The table below lists the density, minimum direct gap and formation energy of 8 crystals that contain selenium, all calculated with PBEsol in the unnamed code.

| crystal | structure | density (g/cm³) | minimum direct gap (eV) | formation energy (eV/atom) |
|---|---|---|---|---|
| Pb5Te4Se | I4/mmm | 8.31 | 0.38 | -0.394 |
| Mg5Zn3Se8 | R3m | 5.05 | 0.47 | -0.928 |
| LiScCo4Se8 | F-43m | 5.78 | 0.55 | -0.563 |
| AlAgSe2 | I-42d | 5.05 | 1.07 | -0.573 |
| Ga2Se3 | P6_122 | 5.08 | 1.09 | -0.533 |
| Y2CuPSe2 | I-4m2 | 4.37 | 1.11 | -1.010 |
| MgCd2Se3 | Cc | 4.90 | 1.14 | -0.782 |
| Mg7PbTe2Se6 | Amm2 | 3.93 | 1.96 | -0.981 |

One trend stands out: when the minimum direct gap is larger, the density is in most cases lower. Exceptions do occur, such as Ga2Se3 compared with Mg5Zn3Se8. With 1.09 eV against 0.47 eV, Ga2Se3 has the larger minimum direct gap, but its density (5.08 g/cm³) is higher than that of Mg5Zn3Se8 (5.05 g/cm³).